I ran 9 crystals that contain cobalt through Quantum ESPRESSO at the PBEsol level. The table gives their density and mean nearest-neighbour distance. The mean atomic mass follows from the formula alone. The calculations don't give it.

```
crystal      structure  density (g/cm³)  mean nearest-neighbour distance (Å)  mean atomic mass (u)
HfCo2Ge         P4/mmm           11.425                               2.5689                  92.2
CoSn            P6/mmm            9.015                               2.5770                  88.8
MnCoSb    half-Heusler            8.326                               2.4805                  78.5
Nb7Co6            R-3m            9.281                               2.5148                  77.2
TiNbCo4          F-43m            8.718                               2.4576                  62.8
CoCu2         fluorite            7.777                               2.3453                  62.0
CoNi             Fd-3m            9.428                               2.4469                  58.8
CoPdSi4           R-3m            5.486                               2.3214                  46.3
Co3NiSi8          Pmmm            5.074                               2.2921                  38.3
```

The highest density in the table belongs to HfCo2Ge (11.425 g/cm³). The lowest belongs to Co3NiSi8 (5.074 g/cm³). Crystals with a larger mean nearest-neighbour distance mostly have a higher density as well. It's a tendency, not a rule. CoNi and CoSn are a counterexample. With 2.5770 Å against 2.4469 Å, CoSn has the larger mean nearest-neighbour distance. But its density is lower: 9.015 g/cm³, against 9.428 g/cm³ for CoNi.